Crystals that contain lead, computed effective hole mass and minimum direct gap

The table lists the effective hole mass and minimum direct gap of 11 crystals that contain lead, calculated with r2SCAN+rVV10 in VASP. Before these calculations, each structure was relaxed with PBEsol. The mean atomic mass is not a calculated result. It follows from the formula.

```
crystal     structure  mean atomic mass (u)  hole mass (mₑ)  minimum direct gap (eV)
CaPbF4           R-3m                  53.9            4.36                     5.34
Pb2SeSO6           Pm                  62.1            1.81                     3.44
HfTiPb2O6        P4mm                  73.7            0.54                     3.26
Hf2SnPb3O9       P4mm                  82.8            0.75                     3.05
PbZrO3           P4mm                  69.3            0.58                     3.00
Ti2SnPb3O9       P4mm                  65.3            0.60                     2.46
Mg5PbSe4S2         Cm                  59.1            0.78                     2.21
Zn5PbSe4S2         Cm                  76.2            0.60                     2.01
Si2SnPbO8        Pmmm                  42.5            1.49                     1.43
HgPb3Te4          R3m                 166.6            0.41                     0.93
Pb7Bi4Se13       C2/m                 138.0            0.68                     0.70
```

HgPb3Te4 sits at the bottom in effective hole mass with 0.41 mₑ. CaPbF4 sits at the top with 4.36 mₑ. A higher mean atomic mass mostly goes with a smaller effective hole mass in this table. Hf2SnPb3O9 runs against this: its mean atomic mass is higher than that of PbZrO3 (82.8 u against 69.3 u), yet its effective hole mass is larger (0.75 mₑ against 0.58 mₑ).